The table below holds 10 crystals of space group I4/mmm. Its columns give the densities of states near the Fermi level. The values come from calculations with r2SCAN in GPAW 26.7.0. The crystal structures were relaxed beforehand with PBEsol. The mean atomic mass follows from the formula, not from the calculations.

| crystal | mean atomic mass (u) | DOS within 0.2 eV of the Fermi level (states/eV per atom) |
|---|---|---|
| Fe3N2 | 39.1 | 0.660 |
| TlCu2Se2 | 97.9 | 0.452 |
| Al3Cu | 36.1 | 0.323 |
| TiH2 | 16.6 | 0.320 |
| Ga2PC2 | 38.9 | 0.311 |
| TaSi2 | 79.0 | 0.257 |
| BaRh2Ge2 | 97.7 | 0.253 |
| ZrH2 | 31.1 | 0.176 |
| HfH2 | 60.2 | 0.152 |
| MoSi2 | 50.7 | 0.071 |

The mean atomic mass and the density of states near the Fermi level show no clear relation in this table. Fe3N2 and Ga2PC2 are a useful pair. They share nearly the same mean atomic mass (39.1 u and 38.9 u). Yet their density of states near the Fermi level is clearly different (0.660 states/eV per atom and 0.311 states/eV per atom). The range of the density of states near the Fermi level runs from 0.071 states/eV per atom for MoSi2 to 0.660 states/eV per atom for Fe3N2.